# Calculated volume per atom and c-axis Drude plasma energy for crystals of space group R-3m

For 8 crystals of space group R-3m we calculated volume per atom and c-axis Drude plasma energy with PBEsol, using Quantum ESPRESSO 7.5, and collected the results in the table.

| crystal | volume per atom (Å³) | c-axis Drude plasma energy (eV) |
|---|---|---|
| BaSi2 | 26.53 | 2.804 |
| SrSi2 | 24.23 | 2.756 |
| PtIr | 14.50 | 9.000 |
| RhIr | 13.78 | 9.572 |
| AlCu | 13.24 | 7.374 |
| NiRu | 12.08 | 6.817 |
| Hf2CN | 11.83 | 6.786 |
| VMoC2 | 9.46 | 6.726 |

The c-axis Drude plasma energy ranges from 2.756 eV for SrSi2 up to 9.572 eV for RhIr. Sorting the crystals by c-axis Drude plasma energy leaves the volumes per atom without a clear trend.